## Films with (001) faces: band gap, net spin moment per atom and ionisation energy

Here we list band gap, net spin moment per atom and ionisation energy for 6 films with (001) faces. The calculations used PBEsol and were run in the unnamed code.

```json
[
  {"crystal": "Ba2CuP2O8(001)", "crystal structure": "–", "film": "13 Å, O at the surface", "band gap (eV)": 0.47, "net moment per atom (μB)": 0.08, "ionisation energy (eV)": 5.00},
  {"crystal": "HfVO4(001)", "crystal structure": "P2_1/c", "film": "5.1 Å", "band gap (eV)": 0.32, "net moment per atom (μB)": 0.17, "ionisation energy (eV)": 4.52},
  {"crystal": "NbNiO4(001)", "crystal structure": "P2/c", "film": "7.5 Å", "band gap (eV)": 0.35, "net moment per atom (μB)": 0.17, "ionisation energy (eV)": 6.98},
  {"crystal": "SrNiO2(001)", "crystal structure": "Cmcm", "film": "7.4 Å", "band gap (eV)": 0.20, "net moment per atom (μB)": 0.25, "ionisation energy (eV)": 3.39},
  {"crystal": "NiWO4(001)", "crystal structure": "P2/c", "film": "7.3 Å", "band gap (eV)": 0.29, "net moment per atom (μB)": 0.33, "ionisation energy (eV)": 6.26},
  {"crystal": "GdNbO4(001)", "crystal structure": "I4_1/a", "film": "5.5 Å", "band gap (eV)": 3.07, "net moment per atom (μB)": 1.17, "ionisation energy (eV)": 7.11}
]
```

The table shows a trend. Where the ionisation energy is higher, the band gap is mostly larger. Compare NbNiO4(001) and Ba2CuP2O8(001). NbNiO4(001) has the higher ionisation energy, 6.98 eV against 5.00 eV. But its band gap is smaller, 0.35 eV against 0.47 eV.

The highest ionisation energy belongs to GdNbO4(001) (7.11 eV). The lowest ionisation energy belongs to SrNiO2(001) (3.39 eV). Compare NbNiO4(001) (ionisation energy 6.98 eV, band gap 0.35 eV) with GdNbO4(001) (ionisation energy 7.11 eV, band gap 3.07 eV). The ionisation energy is close, the band gap is clearly different.